The table lists mean nearest-neighbour distance and surface energy for 7 films that contain nickel. All values were calculated with SevenNet-l3i5 in SevenNet.

\begin{tabular}{lrrrr}
\hline
crystal & crystal structure & film & mean nearest-neighbour distance (Å) & surface energy (J/m²) \\
\hline
Ni5Pt(100) & Cmmm & 7.2 Å & 2.487 & 2.23 \\
CoNiSiGe(010) & Pmc2\_1 & 11.6 Å & 2.287 & 1.66 \\
Al5Ni2Cu2Pt(11-20) & P3m1 & 4.0 Å & 2.429 & 1.35 \\
NiPtSi(110) & half-Heusler & 9.8 Å & 2.353 & 1.30 \\
NiGe(010) & Pnma & 5.1 Å & 2.310 & 1.16 \\
NiPdSiGe(010) & Pmn2\_1 & 11.5 Å & 2.380 & 0.99 \\
Ni2Ge3(10-10) & P-3m1 & 10.5 Å & 2.388 & 0.75 \\
\hline
\end{tabular}

Knowing the mean nearest-neighbour distance of a crystal here says little about its surface energy. Of all entries, Ni5Pt(100) has the largest mean nearest-neighbour distance (2.487 Å) and CoNiSiGe(010) the smallest (2.287 Å).